Each row holds one of 7 bismuth-doped crystals. The columns give change in volume per atom, distance to the site's neighbours and maximum gap near the Fermi level. The values come from calculations with PBE in VASP 6.6.1.

```
crystal     crystal structure                      defect  change in volume (%)  mean distance to neighbours (Å)  max. gap near the Fermi level (eV)
Si4SnC5                 I-4m2  Bi-doped, cell of 50 atoms                   0.6                            2.205                                 1.1
HfTiNi2Sn2             Pmn2_1  Bi-doped, cell of 24 atoms                   0.8                            2.905                                 0.4
Si9Ge                     I-4  Bi-doped, cell of 40 atoms                   1.4                            2.682                                 0.5
SiGeSn2O8                Pmmm  Bi-doped, cell of 48 atoms                   1.9                            2.188                                 0.7
HfTiO4                  I-4m2  Bi-doped, cell of 30 atoms                   4.6                            2.215                                 1.2
HfGeO4                   Cmmm  Bi-doped, cell of 24 atoms                   6.0                            2.224                                 1.3
SiGeO4               P2_12_12  Bi-doped, cell of 24 atoms                   7.8                            2.163                                 1.4
```

The change in volume per atom ranges from 0.6 % for Bi-doped Si4SnC5 to 7.8 % for Bi-doped SiGeO4. A larger maximum gap near the Fermi level mostly goes with a larger change in volume per atom. This is a tendency, not a strict rule. Compare Bi-doped Si4SnC5 with Bi-doped Si9Ge. The maximum gap near the Fermi level of Bi-doped Si4SnC5 is larger: 1.1 eV against 0.5 eV. The change in volume per atom of Bi-doped Si4SnC5 is smaller: 0.6 % against 1.4 %.